**Crystals of space group P-3m1: calculated minimum direct gaps**

The minimum direct gaps of 18 crystals of space group P-3m1 were calculated with HSE06@PBE, using GPAW 26.7.0, and are collected in the table. Geometries were taken from a prior relaxation with r2SCAN+D3(BJ). Mean atomic masses were determined from the formulas and are not computed results.

```
crystal     minimum direct gap (eV)  mean atomic mass (u)
MoTeSe                         1.73                   101
ZrSnSe4                        1.79                    88
Sn3Se4S2                       1.61                    82
Mo2Se3S                        1.83                    77
ZrSn3Se4S4                     1.75                    74
GeSn3Se4S4                     1.05                    73
ZrHf2S6                        2.73                    71
MoSeS                          1.18                    69
HfSn2S6                        2.60                    68
Ga2SeS                         2.15                    63
GaInS2                         1.89                    62
Mo2SeS3                        1.39                    61
ZrSnS4                         2.60                    56
Al2SeS                         3.14                    41
ZrMo2O8                        5.02                    37
CdH2O2                         3.73                    29
CaH2O2                         6.12                    15
MgH2O2                         6.50                    12
```

With 6.50 eV, MgH2O2 shows the largest minimum direct gap of the crystals listed, whereas GeSn3Se4S4 shows the smallest minimum direct gap, 1.05 eV. A larger minimum direct gap generally goes with a lower mean atomic mass in this set. ZrSnSe4 and MoSeS run counter to this trend. The minimum direct gap is 1.79 eV for ZrSnSe4 and 1.18 eV for MoSeS, whereas the mean atomic mass is 88 u and 69 u, so that the mean atomic mass of ZrSnSe4 is higher despite its larger minimum direct gap. A similar departure occurs for Mo2Se3S and Mo2SeS3. Although Mo2Se3S has the larger minimum direct gap (1.83 eV, compared with 1.39 eV for Mo2SeS3), the mean atomic mass of Mo2Se3S is higher, at 77 u against 61 u. For the 4 crystals that contain oxygen, the minimum direct gap averages 5.34 eV. The other crystals average 1.96 eV.